What follows is a table of volume per atom and density for 12 crystals that contain silicon, computed with revPBE+D3(BJ) in VASP. The mean atomic mass column did not need any calculation, since it comes straight from the chemical formula.

```json
[
  {"crystal": "WSi2 (I4/mmm)", "volume per atom (Å³)": 12.99, "mean atomic mass (u)": 80.00, "density (g/cm³)": 10.2},
  {"crystal": "MoSi2 (P6_222)", "volume per atom (Å³)": 12.79, "mean atomic mass (u)": 50.71, "density (g/cm³)": 6.6},
  {"crystal": "Ni2Si (Pnma)", "volume per atom (Å³)": 10.41, "mean atomic mass (u)": 48.49, "density (g/cm³)": 7.7},
  {"crystal": "SiC (zinc blende)", "volume per atom (Å³)": 10.15, "mean atomic mass (u)": 20.05, "density (g/cm³)": 3.3},
  {"crystal": "SiO2 (P3_221)", "volume per atom (Å³)": 12.29, "mean atomic mass (u)": 20.03, "density (g/cm³)": 2.7},
  {"crystal": "WSi2 (P6_222)", "volume per atom (Å³)": 12.95, "mean atomic mass (u)": 80.00, "density (g/cm³)": 10.3},
  {"crystal": "SiC (wurtzite)", "volume per atom (Å³)": 10.15, "mean atomic mass (u)": 20.05, "density (g/cm³)": 3.3},
  {"crystal": "SiO2 (P4_12_12)", "volume per atom (Å³)": 13.14, "mean atomic mass (u)": 20.03, "density (g/cm³)": 2.5},
  {"crystal": "SiO (CsCl type)", "volume per atom (Å³)": 10.71, "mean atomic mass (u)": 22.04, "density (g/cm³)": 3.4},
  {"crystal": "MoSi2 (I4/mmm)", "volume per atom (Å³)": 12.83, "mean atomic mass (u)": 50.71, "density (g/cm³)": 6.6},
  {"crystal": "NiSi2 (fluorite)", "volume per atom (Å³)": 12.70, "mean atomic mass (u)": 38.29, "density (g/cm³)": 5.0},
  {"crystal": "TiSi2 (Fddd)", "volume per atom (Å³)": 13.17, "mean atomic mass (u)": 34.68, "density (g/cm³)": 4.4}
]
```

Of the crystals in the table, WSi2 (P6_222) has the highest density (10.3 g/cm³) and SiO2 (P4_12_12) the lowest density (2.5 g/cm³). On the whole, the mean atomic mass goes up with the density: where the density is higher, the mean atomic mass is mostly higher too. The tendency does not hold for Ni2Si and MoSi2 (P6_222). Although Ni2Si has a higher density (7.7 g/cm³ against 6.6 g/cm³), its mean atomic mass (48.49 u) is lower than that of MoSi2 (P6_222) (50.71 u). MoSi2 (P6_222) is less dense than Ni2Si even with its heavier atoms. The whole explanation is volume: MoSi2 (P6_222) has 12.79 Å³ per atom, Ni2Si has 10.41 Å³. Density being mean atomic mass over volume per atom, the larger volume decides it. Among the 3 crystals that contain oxygen, the density averages 2.9 g/cm³, while the other crystals average 6.4 g/cm³.